# Films that contain tellurium: electron affinity, band gap and mean nearest-neighbour distance

I calculated the electron affinity, band gap and mean nearest-neighbour distance of 8 films that contain tellurium with PBE, using VASP, and the table lists the results.

\begin{tabular}{lrrrrr}
\hline
crystal & crystal structure & film & electron affinity (eV) & band gap (eV) & mean nearest-neighbour distance (Å) \\
\hline
Ga2Te3(010) & Cc & 12.9 Å & 4.311 & 0.61 & 2.61 \\
Mg2TeS(001) & – & 12 Å, S at the surface & 3.612 & 1.08 & 2.62 \\
Mg3Te2Se(10-10) & – & 12 Å, Se at the surface & 3.475 & 2.35 & 2.66 \\
LaCuTeO(100) & P4/nmm & 8.4 Å & 1.969 & 1.19 & 2.42 \\
InCuTe2(11-20) & P3m1 & 4.4 Å & 3.759 & 1.15 & 2.59 \\
Sb4Te3Se3(010) & C2/m & 4.1 Å & 3.492 & 1.51 & 2.67 \\
MgSnTeC(11-20) & R3m & 3.9 Å & 3.725 & 1.15 & 2.25 \\
ZnHg4Te5(100) & I-4m2 & 7.0 Å & 4.196 & 0.78 & 2.78 \\
\hline
\end{tabular}

- Where one crystal has a larger electron affinity than another, its band gap is usually smaller.
- Compare InCuTe2(11-20) and Mg2TeS(001). Although the electron affinity of InCuTe2(11-20) (3.759 eV) is larger than that of Mg2TeS(001) (3.612 eV), the band gap of InCuTe2(11-20) (1.15 eV) is larger than that of Mg2TeS(001) (1.08 eV).
- Compare Mg3Te2Se(10-10) and Sb4Te3Se3(010): similar electron affinity, 3.475 eV and 3.492 eV, but distinctly different band gap, 2.35 eV and 1.51 eV.
- Taking only the 3 crystals that contain magnesium, I get a mean band gap of 1.53 eV. For the rest the mean is 1.05 eV.